Calculated electron affinity, ionisation energy and band gap of films with (110) faces

Calculations with PBEsol, carried out in GPAW with local orbitals, provide the electron affinity, ionisation energy and band gap of the 8 films with (110) faces listed in the table below. The crystal structures used in these calculations had previously been relaxed with r2SCAN.

| crystal | crystal structure | film | electron affinity (eV) | ionisation energy (eV) | band gap (eV) |
|---|---|---|---|---|---|
| SiO2(110) | C222_1 | 4.4 Å | 2.04 | 8.117 | 6.077 |
| Ta2O5(110) | C2/c | 9.1 Å | 3.82 | 6.710 | 2.889 |
| Ba2YNbO6(110) | Fm-3m | 6.0 Å | 2.73 | 5.054 | 2.319 |
| MgGeP2(110) | I-42d | 8.2 Å | 4.36 | 5.375 | 1.019 |
| SiGe(110) | zinc blende | 11.7 Å, H-capped | 3.35 | 4.323 | 0.977 |
| CdGeP2(110) | I-42d | 8.1 Å | 4.42 | 5.353 | 0.937 |
| SnPbTe2(110) | P4/mmm | 12.7 Å | 3.53 | 4.282 | 0.751 |
| BAs(110) | zinc blende | 8.4 Å | 4.66 | 5.119 | 0.461 |

The band gap ranges from 0.461 eV for BAs(110) to 6.077 eV for SiO2(110). In most cases, a larger band gap is accompanied by a higher ionisation energy.

The tendency does not hold for Ba2YNbO6(110) and CdGeP2(110). The band gap is 2.319 eV for Ba2YNbO6(110) and 0.937 eV for CdGeP2(110), but the ionisation energy of Ba2YNbO6(110), 5.054 eV, is lower than the 5.353 eV of CdGeP2(110). The same irregularity appears for SiGe(110) relative to BAs(110). Here SiGe(110) has the larger band gap of the two, with 0.977 eV against 0.461 eV, and yet its ionisation energy is lower, amounting to 4.323 eV as against 5.119 eV for BAs(110). The mean band gap is 3.762 eV for the 3 crystals that contain oxygen and 0.829 eV for those that do not.